### Minimum direct gap, surface energy and electron affinity of films with (100) faces

This section reports calculated minimum direct gap, surface energy and electron affinity for 10 films with (100) faces. All values come from PBE calculations carried out in the unnamed plane-wave code.

| crystal | crystal structure | film | minimum direct gap (eV) | surface energy (J/m²) | electron affinity (eV) |
|---|---|---|---|---|---|
| Si2GeC(100) | Pmn2_1 | 8.4 Å | 0.5 | 0.569 | 4.54 |
| Sr2TiSnO6(100) | I4/m | 8.5 Å | 2.5 | 0.950 | 3.68 |
| KAlF4(100) | I-4m2 | 18.3 Å | 6.1 | 0.165 | 2.78 |
| AlGa2P3(100) | Imm2 | 11.7 Å | 1.5 | 0.806 | 4.22 |
| In5AsP4(100) | Imm2 | 6.4 Å | 0.9 | 0.596 | 4.45 |
| HfTiO4(100) | C2/m | 5.1 Å | 3.0 | 0.927 | 3.23 |
| LaHS(100) | P4/nmm | 12.2 Å | 0.8 | 0.901 | 3.03 |
| ZrO2(100) | P4_2/nmc | 7.2 Å | 3.6 | 0.871 | 2.47 |
| LaClO(100) | P4/nmm | 12.4 Å | 4.2 | 0.601 | 1.67 |
| CaH2(100) | Pnma | 14.8 Å | 3.4 | 0.538 | 2.22 |

At 6.1 eV, the minimum direct gap of KAlF4(100) exceeds that of every other entry, and at 0.5 eV, the minimum direct gap of Si2GeC(100) is below all the rest. As a rule, though not without exceptions, the crystals with a larger minimum direct gap are those with a smaller electron affinity. An exception is Sr2TiSnO6(100) compared with LaHS(100): although the minimum direct gap of Sr2TiSnO6(100) is larger (2.5 eV against 0.8 eV), its electron affinity is larger (3.68 eV against 3.03 eV).